**Crystals that contain oxygen: maximum atomic spin moment, density of states near the Fermi level and degree of spin polarisation near the Fermi level**

This page collects the calculated maximum atomic spin moment, density of states near the Fermi level and degree of spin polarisation near the Fermi level of 7 crystals that contain oxygen, obtained with WC in SIESTA. Before these calculations, the crystal structures had been relaxed with PBEsol. Unlike the other columns, the mean atomic mass is taken from the formula.

```
crystal    structure  max. spin moment of an atom (μB)  DOS within 0.2 eV of the Fermi level (states/eV per atom)  degree of spin polarisation (%)  mean atomic mass (u)
Sr2CrCoO6     P4/mmm                              1.79                                                      0.655                               31                 38.22
SrRuO3        I4/mcm                              1.06                                                      0.533                               19                 47.34
CoHgPb2O4     P4/mmm                              1.37                                                      0.523                               49                 92.24
MgZn2CuO4       P3m1                              0.25                                                      0.405                               41                 35.33
Ca2TiFeO6     P4/mmm                              2.66                                                      0.176                               56                 27.99
Sr2TiFeO6     P4/mmm                              2.71                                                      0.168                               48                 37.49
Ba2TiFeO6     P4/mmm                              2.80                                                      0.156                               33                 47.44
```

- Ba2TiFeO6 tops the table in maximum atomic spin moment with 2.80 μB, while MgZn2CuO4 is at the bottom with 0.25 μB.
- Maximum atomic spin moment and density of states near the Fermi level mostly run opposite: a larger maximum atomic spin moment usually comes with a lower density of states near the Fermi level.
- One exception is Sr2CrCoO6 compared with MgZn2CuO4: a larger maximum atomic spin moment (1.79 μB against 0.25 μB), but a higher density of states near the Fermi level (0.655 states/eV per atom against 0.405 states/eV per atom).
- Down the group, the maximum atomic spin moment rises step by step: Ca2TiFeO6 2.66 μB, Sr2TiFeO6 2.71 μB, Ba2TiFeO6 2.80 μB.

Calculations of this kind do not show whether all of these crystals can be made, and some exist only on paper.